Calculated maximum zone-centre phonon frequency without LO shift and minimum optical phonon frequency of crystals of space group P4/nmm

This table summarises the maximum zone-centre phonon frequency without LO shift and minimum optical phonon frequency of 20 crystals of space group P4/nmm. The values are not measured but were calculated with MACE-MPA-0 in MACE. The column of mean atomic mass is obtained from the formula of each crystal rather than from the calculations.

| crystal | mean atomic mass (u) | max. phonon at Γ, no LO shift (cm⁻¹) | min. optical phonon at Γ (cm⁻¹) |
|---|---|---|---|
| CaHf2Pb2 | 162.3 | 137.6 | 27.81 |
| PtRu | 148.1 | 189.5 | 84.75 |
| BaMgGa | 77.1 | 202.1 | 61.57 |
| LaNiIrAs2 | 107.9 | 206.2 | -48.36 |
| PdRuGe | 93.4 | 212.3 | 44.13 |
| CeAsP | 82.0 | 226.0 | -73.69 |
| NaGaSi | 40.3 | 249.6 | 80.99 |
| YTiSi | 55.0 | 276.9 | 112.70 |
| PbClF | 87.2 | 286.1 | 33.77 |
| MnWAs | 104.6 | 294.0 | 44.10 |
| TaSiP | 80.0 | 308.2 | 88.38 |
| NbSiAs | 65.3 | 324.4 | 121.26 |
| LiSnP | 52.2 | 329.4 | 49.12 |
| CeClO | 63.9 | 366.6 | 102.07 |
| VPdSi | 61.8 | 402.9 | 110.84 |
| MoSbN | 77.2 | 471.0 | -149.46 |
| CaGeBP | 38.6 | 609.9 | 44.39 |
| KLaHfO4 | 60.1 | 770.1 | 37.67 |
| KLaZrO4 | 47.6 | 777.9 | 36.38 |
| KLaTiO4 | 41.4 | 855.3 | 53.63 |

The maximum zone-centre phonon frequency without LO shift ranges from 137.6 cm⁻¹ for CaHf2Pb2 to 855.3 cm⁻¹ for KLaTiO4. Crystals with a higher mean atomic mass tend, on the whole, to have a lower maximum zone-centre phonon frequency without LO shift. MoSbN departs from this tendency. Its mean atomic mass is higher than that of NaGaSi (77.2 u against 40.3 u), yet its maximum zone-centre phonon frequency without LO shift is higher (471.0 cm⁻¹ against 249.6 cm⁻¹). The series KLaTiO4 855.3 cm⁻¹, KLaZrO4 777.9 cm⁻¹, KLaHfO4 770.1 cm⁻¹, in which one element descends its group, shows a maximum zone-centre phonon frequency without LO shift that decreases throughout. The mean maximum zone-centre phonon frequency without LO shift is 801.1 cm⁻¹ among the 3 crystals that contain potassium and 299.6 cm⁻¹ among those that do not.

In the phonon frequencies tabulated here, a negative entry denotes an imaginary frequency, which indicates that the structure is not stable in this form.